For this entry we calculated the density and volume per atom of 7 crystals that contain gold, using r2SCAN as implemented in the unnamed code. Unlike the other columns, the mean atomic mass is simply worked out from the formula.

| crystal | structure | density (g/cm³) | mean atomic mass (u) | volume per atom (Å³) |
|---|---|---|---|---|
| NaAu2 | cubic Laves | 11.445 | 138.98 | 20.2 |
| LuAuO2 | P6_3/mmc | 10.736 | 100.98 | 15.6 |
| Zr3Au | Pm-3n | 9.354 | 117.66 | 20.9 |
| V8Au | I4/mmm | 8.170 | 67.17 | 13.7 |
| InAg2AuO2 | P2_1/m | 8.153 | 93.25 | 19.0 |
| Ga2InAuSb4 | Pmm2 | 6.421 | 117.28 | 30.3 |
| LiAuCl2 | R-3m | 5.889 | 68.70 | 19.4 |

- The volume per atom ranges from 13.7 Å³ for V8Au up to 30.3 Å³ for Ga2InAuSb4.
- There is a rough trend in the table: a larger volume per atom mostly comes with a higher mean atomic mass.
- Take Ga2InAuSb4 (volume per atom 30.3 Å³, mean atomic mass 117.28 u) and NaAu2 (volume per atom 20.2 Å³, mean atomic mass 138.98 u). The first has the larger volume per atom, but its mean atomic mass is lower, which goes against the trend.